Lattice parameter a and density for a set of crystals of space group R32

I calculated the lattice parameter a and density of 6 crystals of space group R32 with HSE12 in the unnamed plane-wave code, and the results are in the table below. The mean atomic mass column does not come from the calculations but from the chemical formula.

| crystal | mean atomic mass (u) | a (Å) | density (g/cm³) |
|---|---|---|---|
| In5Au6Bi | 163.74 | 7.555 | 11.859 |
| Ag5Sn | 109.68 | 5.152 | 9.815 |
| Au5Sn | 183.93 | 5.100 | 16.627 |
| Ta2VN3 | 75.81 | 4.966 | 12.683 |
| VW2N3 | 76.77 | 4.860 | 13.507 |
| VMo2N3 | 47.48 | 4.843 | 8.483 |

Of all the crystals here, In5Au6Bi has the largest lattice parameter a (7.555 Å), while VMo2N3 has the smallest (4.843 Å). There is a general tendency for the mean atomic mass and the lattice parameter a to rise together, though not in every case. Au5Sn and In5Au6Bi go against this. The mean atomic mass of Au5Sn is higher (183.93 u against 163.74 u), but its lattice parameter a is smaller than that of In5Au6Bi (5.100 Å against 7.555 Å). The 3 crystals that contain vanadium have a mean lattice parameter a of 4.890 Å, the others one of 5.936 Å.